Calculated maximum zone-centre phonon frequency without LO shift, bulk modulus, band gap and density of crystals that contain oxygen

The following table gives maximum zone-centre phonon frequency without LO shift, bulk modulus, band gap and density for each of 7 crystals that contain oxygen, as calculated at the PBEsol level in VASP.

| crystal | structure | max. phonon at Γ, no LO shift (cm⁻¹) | bulk modulus (GPa) | band gap (eV) | density (g/cm³) |
|---|---|---|---|---|---|
| ScCuTeO | Pmm2 | 436.85 | 81.30 | 0.000 | 5.91 |
| ScInCu2O4 | R-3m | 730.54 | 141.42 | 0.745 | 5.55 |
| CaAlSbO | P6_3mc | 755.72 | 56.63 | 1.290 | 4.00 |
| Rb2TaNbO6 | Fm-3m | 851.30 | 193.88 | 1.693 | 6.88 |
| Ca2ZnO3 | P-3m1 | 516.13 | 133.13 | 3.070 | 4.40 |
| Mg4SiGeO8 | P3m1 | 933.17 | 117.70 | 3.908 | 3.60 |
| KLaC2O6 | Cm | 1626.79 | 37.06 | 4.085 | 3.70 |

The density and the band gap tend to move in opposite directions: a higher density usually comes with a smaller band gap. Against this trend, Rb2TaNbO6 has a higher density than ScInCu2O4 (6.88 g/cm³ versus 5.55 g/cm³), and still the band gap of Rb2TaNbO6 is larger: 1.693 eV against 0.745 eV.